Calculated values of minimum direct gap and electron affinity are given below for 6 films with (101) faces. All were obtained with HISS using the unnamed plane-wave code. The geometries used here had been relaxed with HSE06.

| crystal | crystal structure | film | minimum direct gap (eV) | electron affinity (eV) |
|---|---|---|---|---|
| BeO(101) | P4_2/mnm | 11.6 Å | 8.026 | 1.07 |
| CaWO4(101) | I4_1/a | 4.7 Å | 7.414 | 1.60 |
| CaMoO4(101) | I4_1/a | 4.7 Å | 6.880 | 2.12 |
| GeO2(101) | P4_12_12 | 12.3 Å | 6.150 | 4.29 |
| ScVO4(101) | I4_1/a | 8.8 Å | 5.222 | 2.99 |
| SrB2C2(101) | I4/mcm | 8.9 Å | 1.423 | 2.76 |

Of all entries, the electron affinity is largest for GeO2(101) (4.29 eV) and smallest for BeO(101) (1.07 eV). Where the minimum direct gap is larger, the electron affinity is, as a rule, smaller. This tendency is not followed by GeO2(101) and SrB2C2(101). Although GeO2(101) has the larger minimum direct gap (6.150 eV against 1.423 eV), its electron affinity is larger (4.29 eV against 2.76 eV).